# Table of crystals that contain lithium: transverse speed of sound and Poisson's ratio

With PBEsol in Quantum ESPRESSO 7.5, the transverse speed of sound and Poisson's ratio were calculated for 8 crystals that contain lithium. The results are listed in the table.

| crystal | transverse speed of sound (km/s) | Poisson's ratio |
|---|---|---|
| Li2PbO3 (Cmc2_1) | 1.9 | 0.324 |
| NaLiN2O6 (R-3) | 2.9 | 0.267 |
| NaLi2Sb (Heusler) | 2.7 | 0.182 |
| LiBr (NiAs type) | 2.2 | 0.252 |
| CsLi3Br4 (Pm-3m) | 1.7 | 0.294 |
| LiAlC (half-Heusler) | 7.3 | 0.112 |
| LiHgAs3O6 (R3) | 1.6 | 0.287 |
| LiF (rock salt) | 4.4 | 0.210 |

Of all entries, the Poisson's ratio of Li2PbO3 is highest (0.324). That of LiAlC is lowest (0.112). Crystals with a higher Poisson's ratio mostly have a lower transverse speed of sound. This is a tendency, not a strict rule.

One exception is Li2PbO3 compared with LiHgAs3O6: Li2PbO3 has the higher Poisson's ratio of the two (0.324 against 0.287), yet its transverse speed of sound is higher (1.9 km/s against 1.6 km/s). If only the 3 crystals that contain oxygen are taken, the mean Poisson's ratio is 0.293. For the others, the mean is 0.210.